**Crystals that contain calcium: calculated Young's modulus, elastic constant C44, density and bulk modulus**

This table records the calculated Young's modulus, elastic constant C44, density and bulk modulus for 10 crystals that contain calcium. All calculations were done with SevenNet-0 in SevenNet 0.13.0.

| crystal | structure | Young's modulus (GPa) | C44 (GPa) | density (g/cm³) | bulk modulus (GPa) |
|---|---|---|---|---|---|
| Ca2TiSnO6 | P4/mmm | 227.7 | 79.02 | 4.51 | 162.40 |
| BaCaV2O6 | P4/mmm | 130.7 | 61.04 | 5.14 | 146.49 |
| CaMnFeP2 | I-4m2 | 119.7 | 49.80 | 4.80 | 82.84 |
| Ca3GeN | Pm-3m | 93.1 | 37.27 | 3.04 | 54.67 |
| Ca2Ir3O8 | R-3m | 76.5 | 20.49 | 7.50 | 101.69 |
| CaSnS2 | R-3m | 64.0 | 31.84 | 3.73 | 51.77 |
| CaIn2AsP | P6_3mc | 61.9 | 19.38 | 4.70 | 51.33 |
| Ca3GeP | Pm-3m | 57.4 | 14.98 | 2.38 | 40.88 |
| SrCaCr2Bi4 | P4mm | 32.2 | 9.55 | 7.58 | 31.78 |
| Ca2PbCl6 | P-3m1 | 29.0 | 22.06 | 3.43 | 37.26 |

The bulk modulus ranged from 31.78 GPa for SrCaCr2Bi4 to 162.40 GPa for Ca2TiSnO6, so these two crystals had the lowest and the highest bulk modulus in the set. A higher Young's modulus tended to go with a higher bulk modulus in this set. Against this tendency, CaMnFeP2 had a higher Young's modulus than Ca2Ir3O8 (119.7 GPa against 76.5 GPa) but a bulk modulus that was lower (82.84 GPa against 101.69 GPa).